# Volume per atom, formation energy and density in a set of crystals that contain selenium

What follows is a table of volume per atom, formation energy and density for 16 crystals that contain selenium, computed with SevenNet-0 in SevenNet. Mean atomic mass in the table comes from the formula, not from the calculations.

<table>
<tr><th>crystal</th><th>structure</th><th>volume per atom (Å³)</th><th>formation energy (eV/atom)</th><th>density (g/cm³)</th><th>mean atomic mass (u)</th></tr>
<tr><td>K2Na3Ag3Se4</td><td>Cm</td><td>29.33</td><td>-0.769</td><td>3.711</td><td>65.6</td></tr>
<tr><td>Al3CuAs2Se2</td><td>P-4m2</td><td>22.85</td><td>-0.556</td><td>4.109</td><td>56.5</td></tr>
<tr><td>CsTiSeO</td><td>Pmm2</td><td>27.59</td><td>-1.655</td><td>4.149</td><td>68.9</td></tr>
<tr><td>KNbSe3</td><td>R3m</td><td>28.28</td><td>-0.804</td><td>4.332</td><td>73.8</td></tr>
<tr><td>TeSe</td><td>zinc blende</td><td>37.87</td><td>0.190</td><td>4.529</td><td>103.3</td></tr>
<tr><td>CuPSe2</td><td>R3m</td><td>22.80</td><td>0.028</td><td>4.597</td><td>63.1</td></tr>
<tr><td>Ag2SeBr6</td><td>Fm-3m</td><td>29.20</td><td>-0.132</td><td>4.892</td><td>86.0</td></tr>
<tr><td>Cd3Se2S</td><td>Cc</td><td>28.67</td><td>-0.633</td><td>5.090</td><td>87.9</td></tr>
<tr><td>Sc2BiSbTe4Se2</td><td>Pm</td><td>33.56</td><td>-0.762</td><td>5.389</td><td>108.9</td></tr>
<tr><td>InCuSe2</td><td>I-42d</td><td>25.43</td><td>-0.444</td><td>5.490</td><td>84.1</td></tr>
<tr><td>Cd4TeSeS2</td><td>Pmmm</td><td>23.76</td><td>-0.407</td><td>6.294</td><td>90.0</td></tr>
<tr><td>Zr3HfSe8</td><td>P-4m2</td><td>23.77</td><td>-1.175</td><td>6.311</td><td>90.3</td></tr>
<tr><td>CuSbSe2</td><td>R-3m</td><td>21.76</td><td>-0.126</td><td>6.549</td><td>85.8</td></tr>
<tr><td>HfSnSe4</td><td>R-3m</td><td>25.05</td><td>-0.702</td><td>6.774</td><td>102.2</td></tr>
<tr><td>ZnPbSe2</td><td>R-3m</td><td>24.30</td><td>-0.460</td><td>7.354</td><td>107.6</td></tr>
<tr><td>Pb3Se2S</td><td>Immm</td><td>29.08</td><td>-0.560</td><td>7.725</td><td>135.3</td></tr>
</table>

There's no obvious connection between volume per atom and formation energy in these numbers. Between Cd4TeSeS2 and Zr3HfSe8 there is little difference in volume per atom (23.76 Å³ vs. 23.77 Å³), but a clear one in formation energy (-0.407 eV/atom vs. -1.175 eV/atom). Of all entries, TeSe shows the highest formation energy, 0.190 eV/atom, and CsTiSeO the lowest, -1.655 eV/atom.